This log entry collects the density of states near the Fermi level, density, lattice parameter c and volume per atom of 9 crystals of the CdI2 type that contain tellurium, calculated at the r2SCAN+rVV10 level in VASP.

```
crystal  DOS within 0.2 eV of the Fermi level (states/eV per atom)  density (g/cm³)  c (Å)  volume per atom (Å³)
IrTe2                                                         0.56            10.11   5.45                24.486
PtTe2                                                         0.39             9.95   5.30                25.050
ReTe2                                                         0.59             9.48   6.23                25.770
PdTe2                                                         0.47             8.14   5.18                24.577
HfTe2                                                         0.15             7.77   6.78                30.895
Te2C                                                          0.60             7.00   6.55                21.138
VTe2                                                          0.74             6.52   6.53                25.983
ZrTe2                                                         0.22             6.18   6.74                31.030
TiTe2                                                         0.43             6.12   6.61                27.412
```

Range of lattice parameter c: from 5.18 Å for PdTe2 up to 6.78 Å for HfTe2. As a rule, though with exceptions, the lattice parameter c is smaller in crystals whose density is higher. Not every pair follows the tendency. The density of IrTe2 is higher than that of PdTe2 (10.11 g/cm³ versus 8.14 g/cm³), while its lattice parameter c of 5.45 Å is larger than the 5.18 Å of PdTe2. The series TiTe2 6.61 Å, ZrTe2 6.74 Å, HfTe2 6.78 Å changes one element down a group, and the lattice parameter c increases at each step.